# Calculated minimum direct gap, mean nearest-neighbour distance and density for crystals of space group C2/m

Below are calculated values of the minimum direct gap, mean nearest-neighbour distance and density for 10 crystals of space group C2/m, obtained with PBE in Quantum ESPRESSO. Unlike the other columns, the mean atomic mass comes straight from the chemical formula and was not calculated.

| crystal | minimum direct gap (eV) | mean atomic mass (u) | mean nearest-neighbour distance (Å) | density (g/cm³) |
|---|---|---|---|---|
| Pb5TeS4 | 0.6 | 129 | 2.99 | 7.500 |
| TaPb2BiS6 | 0.7 | 100 | 2.58 | 6.497 |
| Bi4PClO4 | 0.5 | 97 | 2.40 | 8.219 |
| Ta2O5 | 3.4 | 63 | 1.89 | 5.688 |
| Ta2Zn2O7 | 3.6 | 55 | 1.89 | 6.543 |
| Y6ScGaN8 | 0.7 | 48 | 2.36 | 5.730 |
| Y2O3 | 4.2 | 45 | 2.24 | 5.365 |
| Sc2Al2GaN5 | 1.6 | 28 | 2.08 | 4.720 |
| K4LiGaF8 | 4.7 | 28 | 2.17 | 2.869 |
| LiPS3 | 2.1 | 27 | 2.15 | 2.011 |

- The density and the mean atomic mass broadly rise together: a higher density usually comes with a higher mean atomic mass.
- Bi4PClO4 and Pb5TeS4 run against this tendency. Although the density of Bi4PClO4 is higher, 8.219 g/cm³ as against 7.500 g/cm³, its mean atomic mass (97 u) is lower than that of Pb5TeS4 (129 u).
- The lower density of Pb5TeS4 compared with Bi4PClO4 comes from its larger volume per atom, 28.604 Å³ against 19.524 Å³. Since density is mean atomic mass over volume per atom, this more than makes up for the heavier atoms of Pb5TeS4.
- Bi4PClO4 stands out with the highest density, 8.219 g/cm³, whereas the lowest value, 2.011 g/cm³, is found for LiPS3.